Given below are maximum atomic spin moments of 15 crystals of space group Pmn2_1 that contain oxygen, as calculated with r2SCAN using VASP. A separate PBE+U relaxation preceded these calculations. The mean atomic mass is given by the chemical formula alone and was not calculated.

| crystal | mean atomic mass (u) | max. spin moment of an atom (μB) |
|---|---|---|
| CsTi3VO9 | 33.7 | 0.0 |
| CsVB2O6 | 30.1 | 0.0 |
| NaYV2O6 | 31.0 | 0.9 |
| KV4O9 | 27.6 | 1.0 |
| RbNbV3O9 | 33.9 | 1.1 |
| LiVCrO5 | 23.7 | 1.9 |
| RbTaCr3O9 | 40.5 | 2.4 |
| BaCr2O4 | 43.6 | 2.9 |
| Na4CoAgO4 | 32.3 | 2.9 |
| Na5MnO4 | 23.4 | 3.6 |
| K5MnO4 | 31.4 | 3.6 |
| CaMnCrO4 | 30.1 | 3.7 |
| BaV2FeO7 | 37.0 | 3.9 |
| MgMnFeO4 | 28.4 | 4.1 |
| V2MnO3F3 | 29.1 | 4.3 |

Knowing the maximum atomic spin moment of a crystal here says little about its mean atomic mass. The 5 crystals that contain manganese have a mean maximum atomic spin moment of 3.9 μB, the others a mean of 1.7 μB.